Below are the minimum direct gaps for 10 crystals that contain niobium, calculated with revPBE as implemented in FLEUR MaX-R8.1. Before these calculations, all structures had been relaxed with PBEsol. The mean atomic mass is included for reference and follows from the formula, not from any calculation.

```
crystal,mean atomic mass (u),minimum direct gap (eV)
NaNbO3 (Amm2),32.8,2.991
NbInO4 (P-4m2),45.3,2.384
KLiNb2O6 (R32),32.8,2.022
LiNbO3 (R-3c),29.6,2.714
NbGaO4 (P-4m2),37.8,2.385
YNbO4 (P-4m2),41.0,2.169
Li2TaNbO6 (R-3),38.4,3.070
RbNbO3 (Amm2),45.3,3.027
KNbO3 (Amm2),36.0,2.835
NbAlO4 (P-4m2),30.6,2.289
```

The minimum direct gap spans from 2.022 eV for KLiNb2O6 up to 3.070 eV for Li2TaNbO6. There is no obvious connection between the minimum direct gap and the mean atomic mass across these crystals. The series NbAlO4 2.289 eV, NbGaO4 2.385 eV, NbInO4 2.384 eV changes only one element, moving down a group, but the minimum direct gap does not follow a single direction.